### Calculated values of volume per atom, density, lattice parameter c and minimum direct gap for crystals with the wurtzite structure

Listed below are the volume per atom, density, lattice parameter c and minimum direct gap of 6 crystals with the wurtzite structure, each computed at the PBEsol+D3 level with SIESTA.

```
crystal	volume per atom (Å³)	density (g/cm³)	c (Å)	minimum direct gap (eV)
AlP	20.47	2.351	6.353	2.373
SiC	10.42	3.196	5.061	3.835
AlN	10.41	3.269	4.983	4.324
AlAs	22.94	3.688	6.597	1.850
CdTe	33.38	5.970	7.425	0.907
AgI	32.27	6.040	7.178	1.540
```

The minimum direct gap was largest for AlN (4.324 eV) and smallest for CdTe (0.907 eV). The ranking by lattice parameter c reproduced the ranking by minimum direct gap exactly, but in reverse. Moving down the group gave a continuous decrease in the minimum direct gap (AlN 4.324 eV, AlP 2.373 eV, AlAs 1.850 eV).